# Crystals that contain zinc: effective hole mass, effective electron mass and band gap

For 19 crystals that contain zinc, I give the effective hole mass, effective electron mass and band gap below. These are calculated values, obtained with revTPSS as implemented in VASP 6.6.1. The crystal structures were relaxed beforehand with r2SCAN. The column for mean atomic mass is derived from each formula, not computed.

| crystal | hole mass (mₑ) | electron mass (mₑ) | band gap (eV) | mean atomic mass (u) |
|---|---|---|---|---|
| Zn4Hg2Te4SeS (C2) | 0.118 | 0.05 | 0.4 | 107.0 |
| Zn5Te4Se (R3m) | 0.219 | 0.12 | 0.9 | 91.6 |
| Zn2TeSe (I-42d) | 0.257 | 0.10 | 1.4 | 84.3 |
| Zn3CdSe3S (R3m) | 0.281 | 0.11 | 1.3 | 72.2 |
| Zn3Cd5Se4S4 (Cm) | 0.285 | 0.11 | 0.9 | 75.1 |
| Zn2Cd4Se3S3 (P3m1) | 0.328 | 0.11 | 0.9 | 76.1 |
| Zn4SiGeSn2N8 (P1) | 0.407 | 0.14 | 1.2 | 44.5 |
| Mg5Zn3Se4S4 (Cm) | 0.549 | 0.20 | 2.1 | 47.6 |
| ZnPb2Te2Se (P3m1) | 0.574 | 0.20 | 0.6 | 135.7 |
| Zn2SiSnN4 (Pc) | 0.891 | 0.18 | 1.5 | 41.7 |
| Sc3Zn2AlO8 (R-3m) | 0.943 | 0.35 | 3.3 | 30.0 |
| ZnIn4CdS8 (F-43m) | 0.953 | 0.13 | 1.4 | 63.8 |
| ZnSn2PbO6 (R3) | 1.709 | 0.44 | 1.0 | 60.6 |
| MgZnSn2O6 (R3) | 1.808 | 0.24 | 1.9 | 42.3 |
| Zn2AlGa3O8 (R-3m) | 1.843 | 0.25 | 2.9 | 35.4 |
| ScZnInO4 (R3m) | 1.983 | 0.25 | 1.8 | 41.3 |
| Zn4SiSnO8 (F-43m) | 2.310 | 0.23 | 1.4 | 38.3 |
| Mg3ZnSi2Ge2O12 (P1) | 2.396 | 0.38 | 3.3 | 26.6 |
| ZnCuSn4O10 (Amm2) | 3.497 | 0.23 | 0.5 | 47.7 |

I see a tendency for a larger effective electron mass to go with a larger effective hole mass. It is not without exceptions. Compare ZnSn2PbO6 with ZnCuSn4O10: ZnSn2PbO6 has the larger effective electron mass (0.44 mₑ versus 0.23 mₑ), but an effective hole mass (1.709 mₑ) that is smaller than that of ZnCuSn4O10 (3.497 mₑ).

The 8 crystals that contain oxygen have a mean effective electron mass of 0.30 mₑ. The others average 0.13 mₑ. Of all entries, ZnSn2PbO6 shows the largest effective electron mass, 0.44 mₑ. At the other end is Zn4Hg2Te4SeS, with 0.05 mₑ.